# Ionisation energy, electron affinity, band gap and mean nearest-neighbour distance for a set of films with (110) faces

This table summarizes calculated values of ionisation energy, electron affinity, band gap and mean nearest-neighbour distance for 6 films with (110) faces. Each value comes from r2SCAN, as implemented in the unnamed plane-wave code.

| crystal | crystal structure | film | ionisation energy (eV) | electron affinity (eV) | band gap (eV) | mean nearest-neighbour distance (Å) |
|---|---|---|---|---|---|---|
| CdSiP2(110) | I-42d | 10.0 Å | 5.636 | 4.388 | 1.2 | 2.30 |
| Ga2SbAs(110) | – | 9 Å, As at the surface | 4.838 | 3.959 | 0.9 | 2.52 |
| AlGaInP3(110) | C222_1 | 5.3 Å | 4.682 | 3.417 | 1.3 | 2.36 |
| MgVO3(110) | Cmcm | 14.0 Å | 4.470 | 3.110 | 1.4 | 1.79 |
| MgZnO2(110) | P4/mmm | 8.5 Å | 4.620 | 2.747 | 1.9 | 2.11 |
| ThSiO4(110) | I4_1/amd | 7.6 Å | 7.239 | 2.621 | 4.6 | 1.75 |

Of all entries, ThSiO4(110) shows the highest ionisation energy and MgVO3(110) the lowest. There is no evident connection here between the ionisation energy and the electron affinity.